The elastic constant C12 and transverse speed of sound of crystals of four elements

The table below lists the elastic constant C12 and transverse speed of sound of 16 crystals of four elements, all calculated at the PET-OMat-S level with UPET 0.3.1. These results do not show that all of the crystals can be made. Some of them have so far been described only on paper.

```
crystal      structure  C12 (GPa)  transverse speed of sound (km/s)
CaPtB2O6           R-3       97.4                              2.99
Ta4Cr3WN8        P-6m2      170.1                              3.67
LaZrTaO6          P312      129.5                              2.90
InTlCu2S4          I-4       49.7                              2.10
TiNbPb2O6       P4/mmm      109.5                              3.03
BeCd4Te4Se         R3m       27.6                              1.67
AlIn6Sb5As2        R3m       28.6                              1.94
Sr2TiNbO6       P4/mmm       90.7                              4.16
GaIn2Sb2N         P3m1       35.4                              1.72
CeFeCoP2         I-4m2       80.2                              2.81
Hf2NiPtSn2         R3m       88.6                              2.47
LaVSO2          P4/mmm      139.6                              3.15
Mg2TiGeO6           R3      130.0                              4.38
Al2CuAsSe2       I-4m2       29.6                              2.73
HfTiRu4Si4      P4/mmm      140.1                              2.71
AlFe2BiO6           R3      132.2                              3.21
```

Of the crystals in the table, Ta4Cr3WN8 has the highest elastic constant C12, at 170.1 GPa, and BeCd4Te4Se the lowest, at 27.6 GPa. Taken as a whole, the table shows the transverse speed of sound increasing with the elastic constant C12, albeit not in every case. Compare HfTiRu4Si4 with Sr2TiNbO6. With 140.1 GPa against 90.7 GPa, HfTiRu4Si4 has a higher elastic constant C12, yet its transverse speed of sound of 2.71 km/s is lower than the 4.16 km/s of Sr2TiNbO6.